## Computed values for crystals that contain nickel: density and volume per atom

I calculated the density and volume per atom of 9 crystals that contain nickel with PBEsol+D3(BJ), using VASP, and put the results in the table below. I didn't compute the mean atomic mass. It is simply worked out from the formula.

```
crystal    structure  mean atomic mass (u)  density (g/cm³)  volume per atom (Å³)
NiO        rock salt                 37.35              7.2                  8.63
NiSi2       fluorite                 38.29              5.0                 12.70
AlNi       CsCl type                 42.84              6.3                 11.35
NiSi           P2_13                 43.39              6.7                 10.81
Ni2Si       P6_3/mmc                 48.49              7.8                 10.30
AlNi3     Cu3Au type                 50.77              8.0                 10.56
CaNi2    cubic Laves                 52.49              6.2                 14.10
TiNi       CsCl type                 53.28              7.0                 12.63
FeNi          P4/mmm                 57.27              9.1                 10.43
```

As a rough trend, the entries with a higher density have a smaller volume per atom. One case that doesn't fit is AlNi3 compared with NiO. The density of AlNi3 is 8.0 g/cm³ and that of NiO is 7.2 g/cm³, but the volume per atom of AlNi3 (10.56 Å³) is larger than the 8.63 Å³ of NiO. AlNi3 takes up more room per atom than NiO, yet it is denser. The reason is that its atoms average 50.77 u, while those of NiO average 37.35 u. The density ranges from 5.0 g/cm³ for NiSi2 up to 9.1 g/cm³ for FeNi. With a density of 6.3 g/cm³ for AlNi and 6.2 g/cm³ for CaNi2, the two are close, yet the volume per atom comes out at 11.35 Å³ and 14.10 Å³.